Calculated formation energy and volume per atom of crystals that contain titanium

PET-OMat-S calculations in UPET 0.3.1 gave the formation energy and volume per atom listed here for 14 crystals that contain titanium. Mean atomic mass comes from the formula, not from the calculations.

```
crystal	structure	formation energy (eV/atom)	volume per atom (Å³)	mean atomic mass (u)
Ti2TaPdSi4	Pmmm	-0.39	15.0	61.9
TiTaAlC	P6_3mc	-0.68	14.3	67.0
TiNiGe	Pnma	-0.66	14.0	59.7
TiTaNbAl9	Fmm2	-0.38	16.0	47.0
TiTa	Cmmm	0.06	17.7	114.4
Ti2CN	R-3m	-1.37	9.9	30.4
Ti2Nb3N5	P-6m2	-1.29	10.6	44.4
TiNi2IrSi8	Cmmm	-0.30	14.6	48.5
TiSeSN2	I-4m2	0.01	14.6	37.4
HfTiCN	R3m	-1.39	11.1	63.1
TiTa3Si2	Fmm2	-0.61	16.0	107.8
TiPd3	I4/mmm	-0.61	15.2	91.8
Ti3Sn	P6_3/mmc	-0.31	18.0	65.6
HfTi3Si3Ge	Pm	-0.72	15.8	59.9
```

The volume per atom ranges from 9.9 Å³ for Ti2CN to 18.0 Å³ for Ti3Sn. In most pairs of crystals, the one with the larger volume per atom also has the higher formation energy. Compare TiTa3Si2 and TiSeSN2: the volume per atom is 16.0 Å³ against 14.6 Å³, so larger for TiTa3Si2, but the formation energy of TiTa3Si2, −0.61 eV/atom, is lower than the 0.01 eV/atom of TiSeSN2. For the 4 crystals that contain nitrogen, the volume per atom averages 11.6 Å³. For the others it averages 15.7 Å³.